**Table of calculated transverse speed of sound and Poisson's ratio: crystals that contain aluminium**

The transverse speed of sound and Poisson's ratio of 12 crystals that contain aluminium are listed in the table below. All values were calculated with HSE06 in VASP.

```
crystal              transverse speed of sound (km/s)  Poisson's ratio
Al4CN2O (I-42m)                                 5.877           0.2583
Al4CSN2 (I-42m)                                 5.746           0.2463
MgAl2O4 (spinel)                                5.467           0.2761
Al4SeCN2 (I-42m)                                5.105           0.2432
Mg2AlGa3O8 (R-3m)                               4.338           0.2950
Al4GaAs3N2 (I-4m2)                              3.743           0.2713
Al4GaSb2As3 (I-4m2)                             3.055           0.2493
MgZrAlIr (F-43m)                                2.892           0.3014
Al2GaAg3S6 (P31m)                               2.550           0.3269
AlGa2Ag3S6 (P31m)                               2.310           0.3464
Mg2AlAgSe4 (I-42m)                              2.125           0.3447
Al2CuAuSe4 (I-4)                                2.076           0.3355
```

The highest Poisson's ratio in the table is found for AlGa2Ag3S6 (0.3464), and the lowest Poisson's ratio for Al4SeCN2 (0.2432). Crystals with a higher Poisson's ratio tend to have a lower transverse speed of sound. The tendency does not hold for Al4CN2O and Al4SeCN2. With a Poisson's ratio of 0.2583, Al4CN2O exceeds Al4SeCN2 (0.2432), but its transverse speed of sound, 5.877 km/s, is higher than that of Al4SeCN2, 5.105 km/s. Likewise, the Poisson's ratio of MgAl2O4 is higher than that of Al4GaSb2As3 (0.2761 compared with 0.2493), whereas its transverse speed of sound is higher (5.467 km/s against 3.055 km/s). Averaged over the 3 crystals that contain silver, the Poisson's ratio is 0.3393. For the other crystals, the average is 0.2752.